What follows is a table of Young's modulus and volume per atom for 10 crystals of four elements, computed with CP2K at the PBE level. Unlike the other columns, the mean atomic mass is not calculated in these runs. It is derived from the formula alone.

```
crystal            Young's modulus (GPa)  mean atomic mass (u)  volume per atom (Å³)
K4MnZnTe4 (I222)                   20.28                 78.71                36.659
Zn2Ge2As3P (C2)                    90.84                 66.47                22.975
KLiPbN2 (P-4m2)                    47.55                 56.25                19.848
MgScS2I (I-4m2)                    32.71                 52.06                27.637
Al2GaSbP2 (P3m1)                   95.54                 51.23                23.942
RbKCd2F6 (Fm-3m)                   57.72                 46.34                18.263
YSc2InN4 (P4/mmm)                 293.32                 43.71                12.861
Al2GaAsP2 (Imm2)                  116.61                 43.43                21.837
Li2NbAgS4 (P-42m)                  20.28                 42.86                28.123
ScGaCu2O4 (P-3m1)                 132.93                 38.22                12.338
```

A higher Young's modulus mostly goes together with a smaller volume per atom in this set, with some exceptions. One departure from this trend is Al2GaSbP2: its Young's modulus of 95.54 GPa is higher than that of KLiPbN2 (47.55 GPa), yet its volume per atom, 23.942 Å³, is larger than the 19.848 Å³ of KLiPbN2. Averaged over the 3 crystals that contain scandium, the Young's modulus is 152.99 GPa. For the remaining crystals the mean is 64.12 GPa. With PBE, calculated volumes are usually a little larger than the measured values, so the densities come out slightly low.